### Films with (11-20) faces: calculated electron affinity, ionisation energy and band gap

We calculated the electron affinity, ionisation energy and band gap for 13 films with (11-20) faces and collected the results in the table below. The method was r2SCAN, and the program was the unnamed code. Before these calculations, the crystal structures had been relaxed with PBEsol.

| crystal | crystal structure | film | electron affinity (eV) | ionisation energy (eV) | band gap (eV) |
|---|---|---|---|---|---|
| SiGe2C(11-20) | P3m1 | 8.8 Å | 4.5 | 4.635 | 0.15 |
| SiGe2Pb(11-20) | P3m1 | 8.3 Å | 4.4 | 4.798 | 0.35 |
| NaCoO2(11-20) | R-3m | 7.2 Å | 3.1 | 3.502 | 0.38 |
| Al3Ga2SbAs4(11-20) | R3m | 6.1 Å | 4.9 | 5.325 | 0.39 |
| CaCdGeP2(11-20) | P6_3mc | 4.0 Å | 3.9 | 4.528 | 0.67 |
| ScZn2Te3H(11-20) | P-6m2 | 9.7 Å | 4.2 | 4.990 | 0.74 |
| Ga2AsN(11-20) | R3m | 7.1 Å | 4.3 | 5.116 | 0.78 |
| Al2InAsP2(11-20) | P3m1 | 6.0 Å | 4.9 | 5.675 | 0.78 |
| Si2GeC(11-20) | R3m | 3.4 Å | 4.2 | 5.016 | 0.81 |
| GaInAs2(11-20) | R3m | 8.3 Å | 3.8 | 5.192 | 1.37 |
| MgZnO2(11-20) | P3m1 | 6.5 Å | 3.3 | 5.859 | 2.57 |
| Zn2CdHgS4(11-20) | P3m1 | 3.9 Å | 3.6 | 6.337 | 2.77 |
| ScGaO3(11-20) | R3c | 5.2 Å | 3.3 | 6.848 | 3.50 |

The largest band gap in the table belonged to ScGaO3(11-20), with 3.50 eV, and the smallest to SiGe2C(11-20), with 0.15 eV. Next we compared the ionisation energy with the band gap. Crystals with a higher ionisation energy mostly had a larger band gap as well, though not in every case. Not all crystals followed this. Compared with Si2GeC(11-20), Al3Ga2SbAs4(11-20) had a higher ionisation energy, 5.325 eV against 5.016 eV, and still a smaller band gap, 0.39 eV against 0.81 eV. SiGe2C(11-20) was also an exception: its ionisation energy was higher than that of NaCoO2(11-20) (4.635 eV against 3.502 eV), yet its band gap was smaller (0.15 eV against 0.38 eV). We split the table into two groups. The 3 crystals that contain oxygen had a mean band gap of 2.15 eV, and the rest had a mean of 0.88 eV.